### Calculated band gaps for crystals that contain selenium

PBE0 calculations in VASP 6.6.1 supply the band gaps for the 17 crystals that contain selenium of this table. Structural relaxation preceded these calculations and used PBEsol. The column of mean atomic mass is taken from the formula of each crystal.

| crystal | structure | band gap (eV) | mean atomic mass (u) |
|---|---|---|---|
| Zn3Hg3Te4Se2 | Cm | 1.412 | 122.19 |
| Cu2ZnSnSe4 | I-42m | 1.261 | 78.38 |
| Mg5Te3Se2 | I-4m2 | 3.568 | 66.23 |
| Cs2ScAsSe | P-6m2 | 0.813 | 92.93 |
| Ge6TeSe3S2 | P1 | 1.009 | 72.03 |
| Na2MgSe2 | P-4m2 | 3.980 | 45.65 |
| Zn3Hg3TeSe5 | P31m | 1.482 | 110.03 |
| In2CdSe4 | I-4 | 2.465 | 93.99 |
| ScAgSe2 | P-3m1 | 2.014 | 77.69 |
| Zn2TeSe | Pmn2_1 | 2.576 | 84.33 |
| MgPbSeS | R3m | 1.895 | 85.63 |
| Li2Se | antifluorite | 4.516 | 30.95 |
| InCuSe2 | I-42d | 1.418 | 84.08 |
| Cs2YAsSe | P-6m2 | 0.987 | 101.72 |
| Li2AlGaSe4 | Pc | 4.136 | 53.31 |
| Li4Al2Ga2Te5Se3 | P1 | 3.420 | 68.51 |
| Mg2Be2TeSe3 | R3m | 2.531 | 53.89 |

Crystals with a higher mean atomic mass tend to have a smaller band gap, though not in every case. In2CdSe4 has a higher mean atomic mass than Ge6TeSe3S2 (93.99 u against 72.03 u). Its band gap, at 2.465 eV, is nevertheless larger than the 1.009 eV of Ge6TeSe3S2. Of the crystals listed, Li2Se has the largest band gap, at 4.516 eV, and Cs2ScAsSe the smallest, at 0.813 eV. A mean band gap of 4.024 eV holds for the 3 crystals that contain lithium, and one of 1.958 eV for the others.